**Outward shift of the neighbours and maximum gap near the Fermi level in a set of point defects in crystals that contain tungsten**

The table below lists the outward shift of the neighbours and maximum gap near the Fermi level of 15 point defects in crystals that contain tungsten, all calculated with GFN1-xTB in tblite 0.8.0.

| crystal | crystal structure | defect | mean outward shift of neighbours (Å) | max. gap near the Fermi level (eV) |
|---|---|---|---|---|
| W5Se4S6 | Cm | Se-on-S antisite (site 4 of 6), cell of 30 atoms | 0.02 | 1.487 |
| WSeS | P-3m1 | Se-on-S antisite, cell of 24 atoms | 0.02 | 1.387 |
| W2Se3S | P3m1 | Se-on-S antisite, cell of 24 atoms | 0.02 | 1.322 |
| W2Mo2Se3S5 | Pm | Mo-on-W antisite (next to 4 S and 2 Se), cell of 24 atoms | 0.03 | 1.244 |
| WMoSe4 | Pmma | Mo-on-W antisite, cell of 24 atoms | 0.04 | 1.170 |
| W2Mo2Se7S | Cm | S-on-Se antisite (site 5 of 7), cell of 24 atoms | -0.02 | 1.136 |
| W3MoSe5S3 | P3m1 | S-on-Se antisite (site 2 of 5), cell of 36 atoms | -0.03 | 1.040 |
| W3MoSe6S2 | P3m1 | S-on-Se antisite (site 3 of 6), cell of 36 atoms | -0.03 | 0.969 |
| WMoS4 | P-3m1 | W-on-Mo antisite, cell of 48 atoms | -0.03 | 0.716 |
| WSe2 | – | Se-on-W antisite, sheet, cell of 36 atoms | 0.06 | 0.689 |
| WMo3Se5S3 | P3m1 | S vacancy (site 1 of 3), cell of 35 atoms | -0.15 | 0.679 |
| WMoSeS3 | P3m1 | S vacancy (site 4 of 6), cell of 35 atoms | -0.14 | 0.466 |
| WMoSe2S2 | P-6m2 | Mo vacancy, cell of 23 atoms | -0.19 | 0.315 |
| W4SeS7 | Pm | S vacancy (site 1 of 7), cell of 23 atoms | -0.06 | 0.280 |
| W3MoS8 | Imm2 | S vacancy (site 1 of 4), cell of 23 atoms | -0.06 | 0.280 |

If we compare the outward shift of the neighbours with the maximum gap near the Fermi level, we find that the two rise together for the most part. One exception is the Se-on-W antisite in WSe2 compared with the Se-on-S antisite in W5Se4S6. Although the outward shift of the neighbours of the Se-on-W antisite in WSe2 is larger, at 0.06 Å against 0.02 Å, its maximum gap near the Fermi level of 0.689 eV is smaller than the 1.487 eV of the Se-on-S antisite in W5Se4S6. If we separate out the 10 crystals that contain molybdenum, their mean outward shift of the neighbours is -0.06 Å, against 0.01 Å for the rest. The largest outward shift of the neighbours in the table belongs to the Se-on-W antisite in WSe2, at 0.06 Å, and the smallest to the Mo vacancy in WMoSe2S2, at -0.19 Å.